# Calculated density and maximum atomic spin moment of crystals of space group R-3m

I have now computed density and maximum atomic spin moment for 7 crystals of space group R-3m with HSE06, running the unnamed code, and the results are collected in the following table.

\begin{tabular}{lrr}
\hline
crystal & density (g/cm³) & max. spin moment of an atom (μB) \\
\hline
NiCuO2 & 6.05 & 1.390 \\
CoNiSe2 & 5.97 & 0.916 \\
VPbO2 & 8.36 & 1.700 \\
NiAuO2 & 10.35 & 1.428 \\
CoNiS2 & 4.64 & 0.882 \\
NiAgO2 & 7.17 & 1.252 \\
AlFeAu2O4 & 9.55 & 4.148 \\
\hline
\end{tabular}

On the whole, a higher density is mostly found in the crystals whose maximum atomic spin moment is larger. The trend fails for NiCuO2 and NiAgO2. NiCuO2 leads in maximum atomic spin moment, 1.390 μB to 1.252 μB, and yet its density of 6.05 g/cm³ is lower than the 7.17 g/cm³ of NiAgO2. Replacing one element by the members below it in its group raises the density at every step: NiCuO2 6.05 g/cm³, NiAgO2 7.17 g/cm³, NiAuO2 10.35 g/cm³.